**Crystals that contain oxygen: net spin moment per atom and band gap on the k-point mesh**

Listed are 8 crystals that contain oxygen together with their net spin moment per atom and band gap on the k-point mesh. The values were calculated in VASP 6.6.1 with r2SCAN. All structures used here were previously relaxed with PBE+U. A gap below 0.1 eV counts as zero. The mean atomic mass in the table is not a result of the calculations but follows directly from the chemical formula.

```
crystal	structure	mean atomic mass (u)	net moment per atom (μB)	gap on the k-point mesh (eV)
V2ZnCdO7	Ima2	36	0.000	1.71
TlFePO4	C2/c	51	0.000	1.25
Hf9MnO20	C2/m	66	0.100	1.25
Sr3Ni2O5	Cm	46	0.199	0.00
K3V2NiO8	P-3m1	29	0.214	0.00
Na2VMn2O7	P-1	27	0.584	0.69
Mn2Ge2O7	C2/m	33	0.727	0.56
Mn3NiGeO7	P6_3	34	1.250	0.00
```

For most pairs of crystals in the table, the one with the larger net spin moment per atom has the smaller band gap on the k-point mesh. The tendency does not hold for Na2VMn2O7 and Sr3Ni2O5. With a net spin moment per atom of 0.584 μB, Na2VMn2O7 exceeds Sr3Ni2O5 (0.199 μB) in this respect, but its band gap on the k-point mesh of 0.69 eV is larger than that of Sr3Ni2O5, which is 0.00 eV. Averaged over the 3 crystals that contain nickel, the band gap on the k-point mesh is 0.00 eV. For the others it is 1.09 eV. The calculations do not show that every one of these crystals can be produced, and a number of them are purely hypothetical.